This report covers 9 point defects in crystals that contain titanium. Their gap between filled and empty levels, maximum shift of a host atom and outward shift of the neighbours were obtained from r2SCAN calculations carried out in the unnamed code and are given in the following table.

```
crystal	crystal structure	defect	gap between filled and empty levels (eV)	max. shift of a host atom (Å)	mean outward shift of neighbours (Å)
PbTiO3	P4mm	Pb vacancy, +2% biaxial strain in the (001) plane, cell of 39 atoms	0.00	0.169	0.080
Ti3Ga	P6_3/mmc	Ga vacancy, cell of 23 atoms	0.00	0.052	0.023
TiCoSb	half-Heusler	Co vacancy, cell of 23 atoms	0.00	0.051	-0.036
MgTiO3	–	O vacancy, sheet, cell of 29 atoms	0.09	1.590	0.746
TiFe4Si3	P4/mmm	Si-on-Ti antisite, cell of 32 atoms	0.14	0.050	-0.050
NaTi2BiO6	R3	Ti vacancy (6-fold site), cell of 29 atoms	0.74	0.612	0.275
HfTiGe2O8	Immm	Hf-on-Ge antisite, cell of 36 atoms	2.28	0.175	0.134
ThTi2O6	C2/c	Th-on-Ti antisite, cell of 36 atoms	3.33	0.541	0.208
ZrHf2TiO8	I-4	Hf-on-Zr antisite, cell of 48 atoms	3.89	0.011	-0.011
```

For the 6 entries that contain oxygen, the mean gap between filled and empty levels amounts to 1.72 eV, as against 0.05 eV for the remainder. Within this set of crystals, the outward shift of the neighbours gives no reliable indication of the gap between filled and empty levels.